Point defects in crystals that contain oxygen: defect formation energy, gap between filled and empty levels and maximum shift of a host atom

The data set covers 11 point defects in crystals that contain oxygen. For each crystal it gives defect formation energy, gap between filled and empty levels and maximum shift of a host atom, calculated with LDA using CP2K.

```
crystal	crystal structure	defect	defect formation energy (eV)	gap between filled and empty levels (eV)	max. shift of a host atom (Å)
TiGe2SnO8	Cmmm	O vacancy (next to 2 Ge and 1 Ti), cell of 23 atoms	4.91	0.2	0.1
TiO2	C222_1	O vacancy (site 1 of 3), cell of 35 atoms	6.38	0.5	0.2
Mg2H2O3	P-3m1	O interstitial, cell of 29 atoms	1.10	4.2	1.1
GeSnO4	Cmmm	H interstitial, cell of 25 atoms	0.66	0.0	0.3
Ag2O	P4_2/nnm	O interstitial, +1.5% biaxial strain in the (001) plane, cell of 25 atoms	0.70	0.0	0.5
CaCdO2	P4/mmm	Cd-on-Ca antisite, cell of 32 atoms	4.22	0.3	0.0
CaTi2PbO6	P4mm	Pb-on-Ca antisite, cell of 40 atoms	4.36	1.8	0.2
Ge3SnO8	Cmmm	Sn-on-Ge antisite (site 1 of 2), cell of 24 atoms	0.73	1.8	0.1
AlGa2InO6	Cm	Al-on-Ga antisite (4-fold site), cell of 30 atoms	-2.63	1.9	0.1
Mn2O3	Ia-3	H interstitial, cell of 41 atoms	1.51	0.0	0.1
MgSn3O4	I4mm	Mg-on-Sn antisite (site 2 of 2), cell of 32 atoms	-1.67	1.4	0.1
```

The gap between filled and empty levels does not follow the defect formation energy in any clear way here. The defect formation energy ranges from -2.63 eV for the Al-on-Ga antisite in AlGa2InO6 to 6.38 eV for the O vacancy in TiO2. The 3 crystals that contain titanium have a mean defect formation energy of 5.22 eV. The others have a mean of 0.58 eV. The defects carry no charge. Atoms added or removed are taken from or given to the pure elements.